Here are the defect formation energy and maximum shift of a host atom I got for 11 point defects in crystals that contain indium. All values were calculated in SevenNet 0.13.0 with SevenNet-0.

| crystal | crystal structure | defect | defect formation energy (eV) | max. shift of a host atom (Å) |
|---|---|---|---|---|
| AlIn2P3 | P3m1 | F interstitial, cell of 25 atoms | −2.717 | 0.26 |
| In2AsP | R3m | As-on-P antisite, cell of 28 atoms | −0.022 | 0.07 |
| ScGa2InO6 | R3 | Sc interstitial, cell of 41 atoms | 0.122 | 0.55 |
| Al2Ga3InN6 | P3m1 | O interstitial, cell of 37 atoms | 0.611 | 0.57 |
| GaInSbP | P3m1 | P-on-In antisite, −2.4% biaxial strain in the (0001) plane, cell of 36 atoms | 0.899 | 0.23 |
| Ga2In2AsN3 | Pm | As vacancy, cell of 31 atoms | 1.002 | 0.47 |
| In3AsP2 | I-4m2 | As vacancy, cell of 29 atoms | 1.640 | 0.45 |
| ScInCo6N2 | P4/mmm | Sc vacancy, cell of 39 atoms | 1.956 | 0.15 |
| AlIn2As3 | I-4m2 | In interstitial, cell of 31 atoms | 2.111 | 2.57 |
| In2O3 | R-3c | O vacancy, cell of 29 atoms | 3.559 | 0.21 |
| Al2InN3 | Cm | Al vacancy (site 2 of 4), cell of 35 atoms | 9.118 | 0.21 |

Of all the crystals in the table, the Al vacancy in Al2InN3 came out with the highest defect formation energy, 9.118 eV, while the F interstitial in AlIn2P3 came out with the lowest defect formation energy, −2.717 eV. Plotting the maximum shift of a host atom against the defect formation energy for these crystals gave no clear pattern. The 4 crystals that contain phosphorus had a mean defect formation energy of −0.050 eV, against 2.640 eV for the rest. The defects were neutral, and their energies were for atoms exchanged with the pure elements.